The following table gives effective electron mass, band gap and effective hole mass for each of 9 crystals of three elements, as calculated at the PBEsol+D3(BJ) level in VASP 6.6.1. Before these calculations, all structures were relaxed with r2SCAN.

| crystal | electron mass (mₑ) | band gap (eV) | hole mass (mₑ) |
|---|---|---|---|
| SrIn2Se4 (Cccm) | 0.193 | 1.63 | 0.67 |
| InAlSb2 (I-42d) | 0.033 | 0.48 | 0.08 |
| Al3InO6 (R-3) | 0.368 | 3.77 | 1.97 |
| SrCa2As2 (P-3m1) | 0.659 | 1.49 | 0.49 |
| AlInP2 (I-42d) | 0.338 | 1.58 | 0.32 |
| GaAlAs2 (Cm) | 0.087 | 0.84 | 0.18 |
| Ga7As6P (R3) | 0.035 | 0.59 | 0.09 |
| GaIn3S6 (R3) | 0.063 | 0.30 | 0.65 |
| AlInAs2 (I-42d) | 0.051 | 0.71 | 0.14 |

When the crystals are compared pairwise, the one with the larger effective electron mass mostly has the larger band gap too. An exception is found in SrCa2As2 and SrIn2Se4. The effective electron mass is 0.659 mₑ for SrCa2As2 and 0.193 mₑ for SrIn2Se4, so SrCa2As2 has the larger effective electron mass, while its band gap, 1.49 eV, is smaller than that of SrIn2Se4, 1.63 eV. The 3 crystals that contain gallium have a mean band gap of 0.58 eV, the others one of 1.61 eV.